Calculated maximum zone-centre phonon frequency without LO shift, density and lattice parameter a for crystals of space group P4/mmm

For 6 crystals of space group P4/mmm, the maximum zone-centre phonon frequency without LO shift, density and lattice parameter a given here were computed with vdW-DF-cx, using VASP. No calculation lies behind the mean atomic mass, which is determined by the composition given in the formula.

```
crystal  max. phonon at Γ, no LO shift (cm⁻¹)  density (g/cm³)  a (Å)  mean atomic mass (u)
AlGaRu2                                 327.2            9.291   2.99                  74.7
CdSnS2                                  198.7            5.613   3.96                  73.8
AlGaIr2                                 370.0           14.610   3.01                 120.3
CdPbS2                                  191.5            6.915   4.03                  95.9
TiCu                                    247.5            6.724   2.66                  55.7
GaInSe2                                 155.4            6.242   4.00                  85.6
```

The maximum zone-centre phonon frequency without LO shift and the density move largely in step, and a higher density is found mostly among the crystals whose maximum zone-centre phonon frequency without LO shift is higher. Among the crystals that break the pattern are CdSnS2 and CdPbS2, where a higher maximum zone-centre phonon frequency without LO shift for CdSnS2 (198.7 cm⁻¹ against 191.5 cm⁻¹) goes with a lower density (5.613 g/cm³ against 6.915 g/cm³). Separating out the 3 crystals that contain gallium gives a mean maximum zone-centre phonon frequency without LO shift of 284.2 cm⁻¹ for that group and 212.6 cm⁻¹ for the remainder. The maximum zone-centre phonon frequency without LO shift ranges from 155.4 cm⁻¹ for GaInSe2 to 370.0 cm⁻¹ for AlGaIr2.